Listed below are elastic constant C13, volume per atom and Debye temperature of 8 crystals of space group P-6m2. All values were calculated with MACE-MPA-0 using MACE.

| crystal | C13 (GPa) | volume per atom (Å³) | elastic Debye temperature (K) |
|---|---|---|---|
| AlNi3Bi | 61.0 | 15.7 | 280 |
| GaNi3Bi | 59.1 | 15.8 | 241 |
| ZrHf7N8 | 147.3 | 11.7 | 495 |
| InNi3Bi | 47.2 | 16.8 | 258 |
| MnZnSe2 | 31.9 | 23.7 | 189 |
| InNi6Sn | 106.2 | 13.0 | 368 |
| CdCu2Sn | 48.8 | 19.2 | 177 |
| AlGaIn2S6 | 47.0 | 21.2 | 331 |

The highest Debye temperature is that of ZrHf7N8, at 495 K, and the lowest is that of CdCu2Sn, at 177 K. Where the volume per atom is larger, the Debye temperature is mostly lower. The tendency fails for AlGaIn2S6 and GaNi3Bi: volume per atom 21.2 Å³ against 15.8 Å³, Debye temperature 331 K against 241 K. The crystal with the larger volume per atom, AlGaIn2S6, has the higher Debye temperature. The Debye temperature shows no steady trend along AlNi3Bi 280 K, GaNi3Bi 241 K, InNi3Bi 258 K, where a single element is replaced by the next one down its group.